Table of formation energy and density of states near the Fermi level for crystals that contain iridium

For 9 crystals that contain iridium, the table gives the formation energy and density of states near the Fermi level as we calculate them with PBEsol, using CP2K. The column of mean atomic masses needs no calculation, since the formula fixes it.

```
crystal     structure  formation energy (eV/atom)  mean atomic mass (u)  DOS within 0.2 eV of the Fermi level (states/eV per atom)
NbRhIr2        P4/mmm                      -0.593                 145.1                                                      0.415
LaIr2Si2       I4/mmm                      -1.008                 115.9                                                      0.385
PdPt2IrSi4         Pm                      -0.725                 100.1                                                      0.237
IrSiGe       P6_3/mmc                       0.528                  97.6                                                      0.760
Al2Ir          I4/mmm                      -0.651                  82.1                                                      0.352
IrWO4            Cmmm                      -1.489                  73.3                                                      0.269
IrRuSi4          R-3m                      -0.444                  67.6                                                      0.402
Ti2NiIrSi4         Pm                      -0.492                  57.4                                                      0.470
TiAl5Ir        P4/mmm                      -0.518                  53.6                                                      0.438
```

The formation energy ranges from -1.489 eV/atom for IrWO4 to 0.528 eV/atom for IrSiGe. Sorting the rows by formation energy shows that the density of states near the Fermi level mostly grows along with it, so a higher formation energy tends to mean a higher density of states near the Fermi level. IrRuSi4 and TiAl5Ir go against this tendency: IrRuSi4 has the higher formation energy (-0.444 eV/atom against -0.518 eV/atom), yet its density of states near the Fermi level is lower, 0.402 states/eV per atom against 0.438 states/eV per atom.